The densities of states near the Fermi level of crystals of space group R3

For 8 crystals of space group R3, the following table gives the densities of states near the Fermi level as calculated with optB88-vdW in VASP. Before these calculations, all structures were relaxed with PBEsol. The mean atomic mass is not a result of the calculations. It follows directly from the formula.

```
crystal     DOS within 0.2 eV of the Fermi level (states/eV per atom)  mean atomic mass (u)
InCo4Ge3                                                         0.75                    71
ZnCo4Ge3                                                         0.61                    65
Co3RuSi4                                                         0.60                    49
AlCo4Ge3                                                         0.70                    60
MnCo3Sn3Pb                                                       0.82                    99
Si7Ge                                                            0.09                    34
MnCo3Ge3Pb                                                       0.69                    82
GaCo4Ge3                                                         0.72                    65
```

Looking down the density of states near the Fermi level column, the largest value belongs to MnCo3Sn3Pb (0.82 states/eV per atom) and the smallest to Si7Ge (0.09 states/eV per atom). If you sort the crystals by mean atomic mass, the density of states near the Fermi level generally climbs along with it, if not at every single step. Not every crystal fits, though. MnCo3Ge3Pb has a higher mean atomic mass than GaCo4Ge3 (82 u against 65 u), yet a lower density of states near the Fermi level (0.69 states/eV per atom against 0.72 states/eV per atom). The series AlCo4Ge3 0.70 states/eV per atom, GaCo4Ge3 0.72 states/eV per atom, InCo4Ge3 0.75 states/eV per atom changes only one element, each time to the next one down the group, and the density of states near the Fermi level goes up every time.